### Crystals of four elements compared by birefringence and maximum zone-centre phonon frequency without LO shift

Below you'll find birefringence and maximum zone-centre phonon frequency without LO shift for 14 crystals of four elements. These are calculated values (PBEsol, run in VASP 6.6.1).

```
crystal	structure	birefringence, extraordinary less ordinary index	max. phonon at Γ, no LO shift (cm⁻¹)
YInH6O6	P-6	0.126	3637.05
YScH6O6	P-6	0.108	3628.64
Cs2NaScBr6	Fm-3m	0.000	243.58
Cs2NaInCl6	Fm-3m	0.000	285.67
ZnGa4CdO8	F-43m	0.000	737.26
ZrSnPb2O6	Fm-3m	0.000	813.97
Ti4PdPt3Si4	P-43m	0.000	366.34
CsRbIBr	P4/mmm	-0.008	84.14
LiMgAlF6	P312	-0.011	575.54
LuScAl2O6	P-6m2	-0.060	814.85
YGa2InO6	R3	-0.074	620.56
BaTiPbO4	I4mm	-0.135	520.79
ScAlBi2O6	R-3	-0.169	687.76
SrTi2SnO6	P4mm	-0.186	797.88
```

YInH6O6 has the highest maximum zone-centre phonon frequency without LO shift in the table (3637.05 cm⁻¹), and CsRbIBr has the lowest maximum zone-centre phonon frequency without LO shift (84.14 cm⁻¹). In this set, knowing the maximum zone-centre phonon frequency without LO shift doesn't tell you much about the birefringence.

Whether each of these crystals can actually be made isn't something these calculations reveal, and some of them exist only on paper.